The ionisation energy, electron affinity and band gap given below for 8 films that contain oxygen come from calculations with RPBE in SIESTA. We took structures that had already been relaxed with PBE.

| crystal | crystal structure | film | ionisation energy (eV) | electron affinity (eV) | band gap (eV) |
|---|---|---|---|---|---|
| LiGeBO4(100) | I-4 | 9.1 Å | 6.955 | 3.600 | 3.4 |
| MoPbO4(001) | I4_1/a | 15.4 Å | 6.954 | 4.223 | 2.7 |
| HfO2(001) | P2_1/c | 10.5 Å | 6.883 | 2.526 | 4.4 |
| NbVO5(010) | Cm | 7.5 Å | 6.806 | 4.808 | 2.0 |
| Si2N2O(110) | Cmc2_1 | 4.7 Å | 6.682 | 3.294 | 3.4 |
| ScTaO4(001) | P2/c | 7.7 Å | 6.181 | 3.185 | 3.0 |
| Ag2CO3(001) | P2_1/m | 10.0 Å | 5.830 | 4.646 | 1.2 |
| SrZrO3(001) | Pnma | 11.7 Å | 5.310 | 1.578 | 3.7 |

The band gap tends to run against the electron affinity, being smaller for most crystals whose electron affinity is larger. LiGeBO4(100) and ScTaO4(001) run against this tendency. Although the electron affinity of LiGeBO4(100) is larger, 3.600 eV as against 3.185 eV, its band gap (3.4 eV) is larger than that of ScTaO4(001) (3.0 eV).